This table gathers calculated values of maximum atomic spin moment and density of states near the Fermi level for 20 crystals of four elements. The calculations used r2SCAN and were run in VASP. The geometries used here come from earlier relaxations with PBE.

```
crystal      structure  max. spin moment of an atom (μB)  DOS within 0.2 eV of the Fermi level (states/eV per atom)
FeMoPbP             Pm                               1.9                                                       0.67
Cd2Fe3Ni3C2       P4mm                               2.6                                                       0.72
Nb2VCN2          P-3m1                               1.7                                                       0.63
FeMoBiP             Pm                               2.2                                                       0.78
Al4CoNi2Ru        R-3m                               1.2                                                       0.23
AlFe3Mo3Ge          Pm                               2.6                                                       0.53
K2VCS            P-6m2                               1.6                                                       0.62
LaCrPO          P4/nmm                               2.5                                                       0.26
La2HfCoO6        Fm-3m                               2.7                                                       0.52
Mn6AlGaC2       P4/mmm                               3.0                                                       0.65
KLaRu2O6        P4/mmm                               1.4                                                       0.29
Cs2TlNiF6        Fm-3m                               1.2                                                       0.22
KScRu2O6          Amm2                               1.4                                                       0.35
La2TiVO6        P4/mmm                               1.9                                                       0.44
SrCaRu2O6        I-42m                               1.4                                                       0.29
Ba3NiP2O        P4/mmm                               1.0                                                       0.19
BaSrRu2O6       P4/mmm                               1.5                                                       0.25
Mn3Fe3Sn2N2      P-4m2                               3.1                                                       0.80
MgMn2Al4Ni        Pmmm                               3.2                                                       0.41
RuSnPb2O6       P4/mmm                               1.5                                                       0.22
```

Among these crystals, MgMn2Al4Ni has the largest maximum atomic spin moment (3.2 μB) and Ba3NiP2O the smallest (1.0 μB). The density of states near the Fermi level and the maximum atomic spin moment broadly rise together: where the density of states near the Fermi level is higher, the maximum atomic spin moment is mostly larger.

For FeMoPbP and MgMn2Al4Ni the pattern is reversed: FeMoPbP leads in density of states near the Fermi level (0.67 states/eV per atom against 0.41 states/eV per atom), yet its maximum atomic spin moment is smaller (1.9 μB against 3.2 μB). For the 3 crystals that contain manganese, the maximum atomic spin moment averages 3.1 μB. The other crystals average 1.8 μB.